A table of outward shift of the neighbours, defect formation energy and maximum shift of a host atom for point defects in crystals that contain indium

The table lists outward shift of the neighbours, defect formation energy and maximum shift of a host atom for 19 point defects in crystals that contain indium. All values were obtained from PBE calculations in GPAW 26.7.0.

```json
[
  {"crystal": "Ga2InSb3", "crystal structure": "P3m1", "defect": "Ga-on-In antisite, cell of 24 atoms", "mean outward shift of neighbours (Å)": -0.11, "defect formation energy (eV)": -0.16, "max. shift of a host atom (Å)": 0.14},
  {"crystal": "InPd", "crystal structure": "P4/mmm", "defect": "Pd vacancy, +1% biaxial strain in the (001) plane, cell of 31 atoms", "mean outward shift of neighbours (Å)": -0.05, "defect formation energy (eV)": -0.11, "max. shift of a host atom (Å)": 0.05},
  {"crystal": "Sc4AlInN6", "crystal structure": "Cmmm", "defect": "N vacancy (site 1 of 4), cell of 23 atoms", "mean outward shift of neighbours (Å)": 0.04, "defect formation energy (eV)": 1.77, "max. shift of a host atom (Å)": 0.28},
  {"crystal": "GaInCu2S4", "crystal structure": "I-4", "defect": "In-on-Cu antisite (site 2 of 2), cell of 32 atoms", "mean outward shift of neighbours (Å)": 0.26, "defect formation energy (eV)": 2.08, "max. shift of a host atom (Å)": 0.26},
  {"crystal": "Al2GaInSe4", "crystal structure": "–", "defect": "Al vacancy (next to 1 In and 3 Se), sheet, cell of 31 atoms", "mean outward shift of neighbours (Å)": -0.55, "defect formation energy (eV)": 2.41, "max. shift of a host atom (Å)": 1.21},
  {"crystal": "AlGaInAs3", "crystal structure": "P3m1", "defect": "As-on-Ga antisite, cell of 24 atoms", "mean outward shift of neighbours (Å)": 0.09, "defect formation energy (eV)": 1.73, "max. shift of a host atom (Å)": 0.11},
  {"crystal": "AlInCdO4", "crystal structure": "R3m", "defect": "Al vacancy, cell of 27 atoms", "mean outward shift of neighbours (Å)": 0.21, "defect formation energy (eV)": 11.13, "max. shift of a host atom (Å)": 0.29},
  {"crystal": "GaInAs2", "crystal structure": "P-4m2", "defect": "Ga-on-As antisite, +1.5% biaxial strain in the (001) plane, cell of 32 atoms", "mean outward shift of neighbours (Å)": -0.01, "defect formation energy (eV)": 1.81, "max. shift of a host atom (Å)": 0.15},
  {"crystal": "GaInSe2", "crystal structure": "–", "defect": "In-on-Ga antisite, sheet, cell of 32 atoms", "mean outward shift of neighbours (Å)": 0.15, "defect formation energy (eV)": 0.13, "max. shift of a host atom (Å)": 0.17},
  {"crystal": "YAl2InN4", "crystal structure": "P-42m", "defect": "Y vacancy, cell of 31 atoms", "mean outward shift of neighbours (Å)": 0.09, "defect formation energy (eV)": 7.85, "max. shift of a host atom (Å)": 0.14},
  {"crystal": "AlIn3As4", "crystal structure": "Pmm2", "defect": "Al-on-In antisite (site 1 of 2), cell of 32 atoms", "mean outward shift of neighbours (Å)": -0.14, "defect formation energy (eV)": -0.41, "max. shift of a host atom (Å)": 0.15},
  {"crystal": "InP", "crystal structure": "zinc blende", "defect": "In-on-P antisite, cell of 32 atoms", "mean outward shift of neighbours (Å)": 0.17, "defect formation energy (eV)": 2.18, "max. shift of a host atom (Å)": 0.17},
  {"crystal": "GaInBiAs", "crystal structure": "R3m", "defect": "Bi vacancy, cell of 27 atoms", "mean outward shift of neighbours (Å)": -0.31, "defect formation energy (eV)": 1.99, "max. shift of a host atom (Å)": 0.63},
  {"crystal": "InCuGeS4", "crystal structure": "I-4", "defect": "S-on-Ge antisite, cell of 35 atoms", "mean outward shift of neighbours (Å)": 0.11, "defect formation energy (eV)": 3.25, "max. shift of a host atom (Å)": 0.38},
  {"crystal": "In6As5P", "crystal structure": "P3m1", "defect": "P-on-As antisite (site 2 of 5), cell of 36 atoms", "mean outward shift of neighbours (Å)": -0.07, "defect formation energy (eV)": 0.00, "max. shift of a host atom (Å)": 0.07},
  {"crystal": "Al2In4AsP5", "crystal structure": "Pm", "defect": "Al vacancy (next to 4 P), cell of 23 atoms", "mean outward shift of neighbours (Å)": 0.38, "defect formation energy (eV)": 3.80, "max. shift of a host atom (Å)": 0.97},
  {"crystal": "Al3InP4", "crystal structure": "Amm2", "defect": "P-on-In antisite, cell of 32 atoms", "mean outward shift of neighbours (Å)": -0.10, "defect formation energy (eV)": 1.97, "max. shift of a host atom (Å)": 0.18},
  {"crystal": "ScIn3O6", "crystal structure": "R3", "defect": "Sc-on-In antisite (site 2 of 3), cell of 30 atoms", "mean outward shift of neighbours (Å)": -0.06, "defect formation energy (eV)": -4.95, "max. shift of a host atom (Å)": 0.07},
  {"crystal": "AlInB2P4", "crystal structure": "R3m", "defect": "Al vacancy, cell of 31 atoms", "mean outward shift of neighbours (Å)": -0.27, "defect formation energy (eV)": 2.46, "max. shift of a host atom (Å)": 0.35}
]
```

A larger maximum shift of a host atom mostly goes with a higher defect formation energy, though not in every case. For the N vacancy in Sc4AlInN6 and the Y vacancy in YAl2InN4, the trend is reversed: 0.28 Å against 0.14 Å in maximum shift of a host atom, but 1.77 eV against 7.85 eV in defect formation energy, so the defect formation energy of the N vacancy in Sc4AlInN6 is lower. The Al vacancy in Al2GaInSe4 and the Al vacancy in AlInCdO4 also deviate from this trend. Although the Al vacancy in Al2GaInSe4 has the larger maximum shift of a host atom (1.21 Å against 0.29 Å for the Al vacancy in AlInCdO4), its defect formation energy is lower, at 2.41 eV compared with 11.13 eV. With 1.21 Å, the maximum shift of a host atom of the Al vacancy in Al2GaInSe4 is the largest in the set. At the other end, the Pd vacancy in InPd has 0.05 Å.

The defects considered are neutral. Their energies are given for atoms exchanged with the pure elements.